**Elastic constants C44 of crystals that contain magnesium: Calculated Values**

The elastic constants C44 of 9 crystals that contain magnesium were computed in the unnamed plane-wave code at the PBE level and are listed here. Of the quantities shown, the mean atomic mass is the one set by the formula alone.

| crystal | structure | C44 (GPa) | mean atomic mass (u) |
|---|---|---|---|
| LaMgTl | P-62m | 41.8 | 122.53 |
| MgGa2Sb2 | R-3m | 16.3 | 81.45 |
| Mg4SiSn3As8 | P3m1 | 13.9 | 67.55 |
| Mg3Zn3TeSe3S2 | P31m | 16.6 | 58.14 |
| MgCd3O4 | P3m1 | 20.4 | 53.19 |
| MgCd2O3 | P3m1 | 18.7 | 49.52 |
| Sr2MgMoO6 | Fm-3m | 82.5 | 39.15 |
| MgNi3O4 | Pm-3n | 49.8 | 33.05 |
| MgGeO3 | R-3 | 76.0 | 28.99 |

Crystals with a higher mean atomic mass mostly have a lower elastic constant C44. The tendency fails for LaMgTl and Mg3Zn3TeSe3S2. Although LaMgTl has the higher mean atomic mass, 122.53 u against 58.14 u, its elastic constant C44 of 41.8 GPa is higher than the 16.6 GPa of Mg3Zn3TeSe3S2. Averaged over the 5 crystals that contain oxygen, the elastic constant C44 is 49.5 GPa, against 22.1 GPa for the rest.